Elastic constant C44, elastic constant C12 and transverse speed of sound for a set of crystals that contain lead

This section reports elastic constant C44, elastic constant C12 and transverse speed of sound of 9 crystals that contain lead, computed with PET-OMAD-S in UPET.

<table>
<tr><th>crystal</th><th>structure</th><th>C44 (GPa)</th><th>C12 (GPa)</th><th>transverse speed of sound (km/s)</th></tr>
<tr><td>SiSn2Pb5</td><td>R3m</td><td>11</td><td>24.82</td><td>1.3</td></tr>
<tr><td>WPbS4</td><td>I4_1/a</td><td>12</td><td>35.03</td><td>1.4</td></tr>
<tr><td>NaPb</td><td>P4/mmm</td><td>15</td><td>18.18</td><td>1.3</td></tr>
<tr><td>Cu2HgPbTe4</td><td>I-42m</td><td>18</td><td>41.12</td><td>1.4</td></tr>
<tr><td>Sc3GaPb</td><td>Pm-3m</td><td>25</td><td>4.40</td><td>2.7</td></tr>
<tr><td>SiGePbC</td><td>R3m</td><td>29</td><td>46.77</td><td>2.4</td></tr>
<tr><td>Ru4Si3Pb</td><td>R3</td><td>80</td><td>134.45</td><td>2.8</td></tr>
<tr><td>Si4GePbN8</td><td>R3m</td><td>139</td><td>168.36</td><td>5.0</td></tr>
<tr><td>Si7PbC8</td><td>F-43m</td><td>171</td><td>129.18</td><td>5.4</td></tr>
</table>

There is a tendency for the elastic constant C44 to be higher in crystals whose transverse speed of sound is higher, with some exceptions. WPbS4 and NaPb do not follow this tendency. WPbS4 has the higher transverse speed of sound (1.4 km/s against 1.3 km/s), but its elastic constant C44 (12 GPa) is lower than that of NaPb (15 GPa). The 5 crystals that contain silicon have a mean transverse speed of sound of 3.4 km/s. For the others the mean is 1.7 km/s.